Let us work through a set of 6 crystals of space group P2/m that contain tin. Their densities of states near the Fermi level were calculated with VASP 6.6.1 at the MS2 level and are listed below. A relaxation with r2SCAN provided the crystal structures for these calculations. Unlike the other columns, the mean atomic mass was not calculated with the method above but worked out from the formula.

```json
[
  {"crystal": "MoSnTe4", "mean atomic mass (u)": 120.84, "DOS within 0.2 eV of the Fermi level (states/eV per atom)": 0.6},
  {"crystal": "ReSnTe4", "mean atomic mass (u)": 135.89, "DOS within 0.2 eV of the Fermi level (states/eV per atom)": 0.5},
  {"crystal": "CoAu3Sn4", "mean atomic mass (u)": 140.59, "DOS within 0.2 eV of the Fermi level (states/eV per atom)": 0.4},
  {"crystal": "NiAu3Sn4", "mean atomic mass (u)": 140.56, "DOS within 0.2 eV of the Fermi level (states/eV per atom)": 0.4},
  {"crystal": "CuAu3Sn4", "mean atomic mass (u)": 141.16, "DOS within 0.2 eV of the Fermi level (states/eV per atom)": 0.3},
  {"crystal": "Au3PdSn4", "mean atomic mass (u)": 146.52, "DOS within 0.2 eV of the Fermi level (states/eV per atom)": 0.3}
]
```

Now compare mean atomic mass with density of states near the Fermi level. On the whole, the crystals with a higher mean atomic mass are the ones whose density of states near the Fermi level is lower.